The table lists change in volume per atom and maximum gap near the Fermi level for 9 point defects in crystals that contain silicon. All values were calculated with r2SCAN in VASP 6.6.1.

```
crystal  crystal structure                      defect  change in volume (%)  max. gap near the Fermi level (eV)
Si3N4                I-43d  Ge-doped, cell of 28 atoms                  1.43                                 4.4
SiO2                rutile                     6.25% H                  1.91                                 4.3
SiC                 P6_3mc                     2.78% N                 −0.27                                 2.5
Si5SnN8                 Pm                     4.17% O                  1.08                                 1.8
Si                 diamond                    1.85% Al                  0.57                                 0.7
SiGe                  C2/m                    5.56% Sb                  1.18                                 0.7
Si3Sn                  R3m                    14.3% As                 −2.18                                 0.5
SiGe2Sn              P-4m2                    12.5% Ga                 −1.45                                 0.3
Si2GeSn              P-4m2  Al-doped, cell of 32 atoms                  0.54                                 0.2
```

The maximum gap near the Fermi level and the change in volume per atom tend to rise together. Crystals with a larger maximum gap near the Fermi level mostly have a larger change in volume per atom. SiC with 2.78% N goes against this trend. Its maximum gap near the Fermi level is larger than that of SiGe with 5.56% Sb, 2.5 eV against 0.7 eV. Yet its change in volume per atom is smaller, −0.27 % against 1.18 %.